# Table of substitution energy and distance to the site's neighbours for cadmium-doped crystals

Calculated values of substitution energy and distance to the site's neighbours for 10 cadmium-doped crystals follow. Method: PBE+D3(BJ). Program: VASP.

\begin{tabular}{lrrrr}
\hline
crystal & crystal structure & defect & substitution energy (eV) & mean distance to neighbours (Å) \\
\hline
BiSbTe2S & R3m & Cd-doped, cell of 35 atoms & 0.16 & 2.91 \\
SbBr3 & R-3 & Cd-doped, cell of 32 atoms & 0.19 & 2.79 \\
GaTe & P6\_3/mmc & Cd-doped, cell of 32 atoms & 0.68 & 2.72 \\
InSe & R3m & Cd-doped, cell of 28 atoms & 0.69 & 2.70 \\
GaIn3Se3S & P3m1 & Cd-doped, +3\% biaxial strain in the (0001) plane, cell of 32 atoms & 0.79 & 2.68 \\
In4Se3S & P3m1 & Cd-doped, cell of 32 atoms & 0.80 & 2.67 \\
Al4Se3S & P3m1 & Cd-doped, +3\% biaxial strain in the (0001) plane, cell of 32 atoms & 1.27 & 2.62 \\
GaInSe2 & P-6m2 & Cd-doped, cell of 32 atoms & 0.75 & 2.62 \\
Ta2ZnS4 & P-3m1 & Cd-doped, cell of 28 atoms & 0.70 & 2.61 \\
GaS & P6\_3/mmc & Cd-doped, −2.25\% biaxial strain in the (0001) plane, cell of 32 atoms & 1.78 & 2.50 \\
\hline
\end{tabular}

Distance to the site's neighbours and substitution energy tend to run opposite ways: a larger distance to the site's neighbours mostly means a lower substitution energy. Cd-doped In4Se3S and Cd-doped Ta2ZnS4 run against the tendency. Cd-doped In4Se3S has the larger distance to the site's neighbours, 2.67 Å against 2.61 Å, yet the higher substitution energy, 0.80 eV against 0.70 eV. Only neutral defects are considered, and atoms are exchanged with the pure elements in computing their energies.